# Distance to the site's neighbours and change in volume per atom for point defects in crystals that contain germanium

Set: 19 point defects in crystals that contain germanium. Quantities: distance to the site's neighbours and change in volume per atom. Source: PET-OMat-S calculations in UPET.

| crystal | crystal structure | defect | mean distance to neighbours (Å) | change in volume (%) |
|---|---|---|---|---|
| Ti2Zn3Ge3 | C2/m | 11.1% Ga | 2.8482 | 0.15 |
| MnGaGe | P4/nmm | 12.5% Ti | 2.7124 | 2.36 |
| W3Si5Ge | Fmm2 | Al-doped, cell of 27 atoms | 2.6714 | 0.53 |
| Si7Ge | R3 | Sb-doped, cell of 32 atoms | 2.6340 | 1.52 |
| SiGe3Sn4 | P3m1 | Ag-doped, cell of 32 atoms | 2.5716 | -0.83 |
| SiGe2Pb | P-4m2 | 12.5% Ga | 2.5257 | 0.43 |
| Si7Ge6Sn | R3m | Al-doped, cell of 42 atoms | 2.4861 | 0.48 |
| GeSnSe4 | I-4 | Ga-doped, cell of 30 atoms | 2.4454 | -2.13 |
| Si2Ge3C | P3m1 | Al-doped, cell of 24 atoms | 2.3990 | 0.31 |
| Si7Ge4C | Cm | 8.33% Ga | 2.3865 | 0.05 |
| Hf3GeO8 | P-43m | 16.7% Zr | 2.2349 | 0.40 |
| Ge3C | P3m1 | N-doped, cell of 36 atoms | 2.1883 | 0.99 |
| Ge | diamond | C-doped, cell of 32 atoms | 2.1070 | -3.96 |
| Cu2GeO4 | I4_1/amd | Fe-doped, cell of 28 atoms | 2.0452 | -1.95 |
| Si3Ge3N8 | Imm2 | Al-doped, cell of 28 atoms | 1.9935 | 1.30 |
| Si6GeC5 | Pmm2 | 10% B | 1.9801 | 1.96 |
| Si2GeN4 | Pm | Al-doped, cell of 42 atoms | 1.8623 | 1.03 |
| GeO2 | P3_121 | 16.7% Ni | 1.8208 | 0.42 |
| HfNbSiGeO8 | I-4m2 | 4.17% N | 1.6966 | -0.48 |

Top of the range in change in volume per atom: MnGaGe with 12.5% Ti, 2.36 %. Bottom: C-doped Ge, -3.96 %. Plotted against the change in volume per atom, the distance to the site's neighbours shows no clear pattern.